Computed values for crystals of three elements: effective hole mass and effective electron mass

Calculations with AM05, performed in VASP, provide the effective hole mass and effective electron mass of 9 crystals of three elements, which are shown in the table. All structures had first been relaxed using PBE, and these calculations start from the relaxed geometries. The mean atomic mass needs no calculation, since it is determined by the formula of each crystal.

\begin{tabular}{lrrrr}
\hline
crystal & structure & hole mass (mₑ) & mean atomic mass (u) & electron mass (mₑ) \\
\hline
ScInN2 & R-3m & 0.41 & 46.95 & 0.689 \\
SiSn3O8 & Cmmm & 1.54 & 42.68 & 0.206 \\
AlIn5P6 & Cm & 0.16 & 65.58 & 0.069 \\
Hf4SeS7 & R3m & 0.48 & 84.78 & 0.295 \\
TaVO5 & Cm & 2.21 & 44.56 & 3.408 \\
AlGa2As3 & Cm & 0.09 & 65.20 & 0.034 \\
Al4GaAs5 & Imm2 & 0.19 & 55.23 & 0.089 \\
YGa4N5 & Immm & 0.29 & 43.78 & 0.383 \\
HfSiC2 & P3m1 & 1.07 & 57.65 & 0.803 \\
\hline
\end{tabular}

A larger effective electron mass usually goes together with a larger effective hole mass in this table. Not every pair follows this rule. With 0.689 mₑ against 0.206 mₑ, ScInN2 has a larger effective electron mass than SiSn3O8, but its effective hole mass is smaller: 0.41 mₑ compared with 1.54 mₑ. Among the crystals in the table, TaVO5 has the largest effective electron mass, at 3.408 mₑ, and AlGa2As3 the smallest, at 0.034 mₑ.